### Computed volume per atom, formation energy and density for crystals that contain gallium

The table lists the calculated volume per atom, formation energy and density of 8 crystals that contain gallium, obtained with SevenNet-0 in SevenNet 0.13.0. Mean atomic masses are taken from the formulas, not from the calculations.

<table>
<tr><th>crystal</th><th>structure</th><th>mean atomic mass (u)</th><th>volume per atom (Å³)</th><th>formation energy (eV/atom)</th><th>density (g/cm³)</th></tr>
<tr><td>GaHF2</td><td>P4/mmm</td><td>27.18</td><td>12.732</td><td>-1.55</td><td>3.545</td></tr>
<tr><td>V4GaS8</td><td>F-43m</td><td>40.77</td><td>17.765</td><td>-0.92</td><td>3.811</td></tr>
<tr><td>K2GaCuCl6</td><td>Fm-3m</td><td>42.42</td><td>24.220</td><td>-1.37</td><td>2.908</td></tr>
<tr><td>Ga6PN5</td><td>Cm</td><td>43.28</td><td>13.172</td><td>-0.26</td><td>5.456</td></tr>
<tr><td>Ga3SbS4</td><td>I4/mmm</td><td>57.40</td><td>21.356</td><td>-0.19</td><td>4.463</td></tr>
<tr><td>TiGaNi</td><td>P-62m</td><td>58.76</td><td>13.961</td><td>-0.59</td><td>6.989</td></tr>
<tr><td>YMgGa</td><td>P-62m</td><td>60.98</td><td>22.806</td><td>-0.51</td><td>4.440</td></tr>
<tr><td>GaIn2Sb3</td><td>Imm2</td><td>110.77</td><td>34.322</td><td>-0.12</td><td>5.359</td></tr>
</table>

As a tendency, a higher mean atomic mass is found together with a higher formation energy. One exception is Ga6PN5, whose formation energy (-0.26 eV/atom) is higher than that of TiGaNi (-0.59 eV/atom) while its mean atomic mass (43.28 u) is lower than that of TiGaNi (58.76 u).